The following table collects calculated formation energy and Poisson's ratio for 14 crystals of space group R3m. We obtain them with LDA in CP2K.

| crystal | formation energy (eV/atom) | Poisson's ratio |
|---|---|---|
| Cs2CdSeSO6 | -1.58 | 0.3103 |
| Al2PN | -0.85 | 0.2796 |
| GeTe | -0.07 | 0.1965 |
| Al2Ga2Sb3As | -0.21 | 0.2525 |
| Si6SnC | 0.28 | 0.2460 |
| Ge4TeSe3 | -0.16 | 0.2275 |
| Sc2Te2Se | -1.40 | 0.2559 |
| Sb2Te2S | -0.15 | 0.2515 |
| ScZnInO4 | -2.45 | 0.3509 |
| Al2SbAs | -0.31 | 0.2595 |
| GaAlAs2 | -0.22 | 0.2506 |
| ZrTiPTe2 | -1.11 | 0.2392 |
| Al2TeSe | -0.51 | 0.2559 |
| GaInSeS | -0.59 | 0.2502 |

As a rule, the Poisson's ratio is lower where the formation energy is higher. The tendency does not hold for Al2Ga2Sb3As and ZrTiPTe2. Although Al2Ga2Sb3As has a higher formation energy (-0.21 eV/atom against -1.11 eV/atom), its Poisson's ratio is higher than that of ZrTiPTe2 (0.2525 against 0.2392). If we average over the 6 crystals that contain tellurium, we obtain a Poisson's ratio of 0.2378. The remaining crystals give 0.2750. The Poisson's ratio ranges from 0.1965 for GeTe to 0.3509 for ScZnInO4.